# Values of electron affinity, band gap and ionisation energy in a set of films with (010) faces that contain nitrogen

For 6 films with (010) faces that contain nitrogen, the electron affinity, band gap and ionisation energy were calculated with HSE06@PBE using GPAW, and the results are collected below. Lattice parameters and atomic positions were fixed at the values from an LDA relaxation.

```
crystal,crystal structure,film,electron affinity (eV),band gap (eV),ionisation energy (eV)
Os2P2NCl(010),Pc,5.6 Å,4.618,0.7,5.32
SiGeSnN4(010),P2_1/m,4.7 Å,5.457,1.1,6.52
Ge2SiN4(010),P2_1/m,7.5 Å,4.489,2.2,6.71
Ga3AlN4(010),Cm,7.9 Å,3.209,3.3,6.55
SiGeN2O(010),Cc,8.4 Å,3.682,3.8,7.46
Si2N2O(010),Cmc2_1,11.0 Å,2.833,4.6,7.48
```

A larger band gap mostly goes with a higher ionisation energy, though not in every case. Ga3AlN4(010) runs against this trend: its band gap is larger than that of Ge2SiN4(010) (3.3 eV against 2.2 eV), yet its ionisation energy is lower (6.55 eV against 6.71 eV). Os2P2NCl(010) sits at the bottom of the ionisation energy range with 5.32 eV, and Si2N2O(010) at the top with 7.48 eV.